## Computed mean nearest-neighbour distance and surface energy of films with (10-10) faces that contain sulfur

Here you find 8 films with (10-10) faces that contain sulfur. For each of them, the mean nearest-neighbour distance and surface energy were calculated with Stillinger-Weber in LAMMPS 22 Jul 2025, and the table shows the results.

```
crystal               crystal structure    film  mean nearest-neighbour distance (Å)  surface energy (J/m²)
Cd6TeSe2S3(10-10)                  P31m  13.0 Å                                2.563                  0.797
HgS(10-10)                     wurtzite  14.4 Å                                2.536                  0.573
Zn3Cd3TeSe3S2(10-10)               P31m   6.3 Å                                2.462                  0.872
Zn3Se2S(10-10)                   P6_3mc  10.3 Å                                2.403                  0.867
CdS(10-10)                     wurtzite  18.1 Å                                2.526                  0.796
ZnS(10-10)                     wurtzite  10.0 Å                                2.340                  1.034
Zn2CdHg3Se3S3(10-10)               P31m   6.2 Å                                2.455                  0.779
Zn2SeS(10-10)                    P6_3mc   6.7 Å                                2.380                  0.901
```

In most cases, the crystals whose mean nearest-neighbour distance is larger are those whose surface energy is lower. One exception is Cd6TeSe2S3(10-10), whose mean nearest-neighbour distance of 2.563 Å is larger than the 2.455 Å of Zn2CdHg3Se3S3(10-10), whilst its surface energy, 0.797 J/m², is higher than 0.779 J/m². The highest surface energy in the table belongs to ZnS(10-10) and the lowest surface energy to HgS(10-10). If you split the table into the 5 crystals that contain zinc and the rest, the mean surface energy is 0.891 J/m² for the first group and 0.722 J/m² for the second.